Crystals of 5 elements: calculated formation energy and refractive index

The following table reports the formation energy and refractive index of 13 crystals of 5 elements. All values were computed at the PBEsol level with the unnamed plane-wave code.

\begin{tabular}{lrrr}
\hline
crystal & structure & formation energy (eV/atom) & long-wavelength refractive index \\
\hline
GaAg2BSeS3 & P1 & -0.370 & 2.9 \\
Zn2AlAgSe2S2 & Fmm2 & -0.694 & 2.6 \\
NaLi2TaSe3S & Cm & -0.999 & 1.7 \\
NaLi3AgBr2Cl3 & Imm2 & -1.478 & 1.9 \\
BaSrZrTiO6 & F-43m & -3.293 & 2.3 \\
La2HSeSF & P3m1 & -2.343 & 2.7 \\
Na2Li2AgBr2Cl3 & Imm2 & -1.477 & 1.8 \\
CaMg2ZnCd2S6 & Cm & -1.119 & 2.2 \\
Mg2Zn2SiSnO8 & Imm2 & -2.127 & 2.0 \\
CaMgAlAgS4 & I-4 & -1.213 & 2.2 \\
Y2ScCuAg2O6 & C2 & -2.322 & 2.3 \\
CsKAgSbCl6 & F-43m & -1.308 & 2.2 \\
Mg4Si2GeSnN8 & P1 & -0.888 & 2.2 \\
\hline
\end{tabular}

A comparison of the refractive index with the formation energy reveals no clear trend for the crystals listed. Averaged over the 3 crystals that contain sodium, the refractive index is 1.8, and over the others 2.4.